The minimum direct gap and density of 7 crystals of space group Cmc2_1 follow, all computed in VASP with PBE.

| crystal | minimum direct gap (eV) | density (g/cm³) |
|---|---|---|
| LaTaO4 | 3.574 | 7.557 |
| La2Ti2O7 | 3.094 | 5.640 |
| Cu2SiO3 | 1.428 | 4.457 |
| Li2GeO3 | 3.707 | 3.388 |
| Cs2S3 | 1.427 | 3.261 |
| Rb2S3 | 1.400 | 2.763 |
| K2S3 | 1.394 | 2.033 |

A larger minimum direct gap mostly goes with a higher density. Compare Li2GeO3 with La2Ti2O7: the minimum direct gap of Li2GeO3 is larger at 3.707 eV (against 3.094 eV), but its density of 3.388 g/cm³ is lower than the 5.640 g/cm³ of La2Ti2O7. The series K2S3 1.394 eV, Rb2S3 1.400 eV, Cs2S3 1.427 eV shows the minimum direct gap increasing steadily down the group. Of all entries, K2S3 shows the smallest minimum direct gap, 1.394 eV, and Li2GeO3 the largest minimum direct gap, 3.707 eV. The 3 crystals that contain sulfur have a mean minimum direct gap of 1.407 eV, the rest 2.951 eV.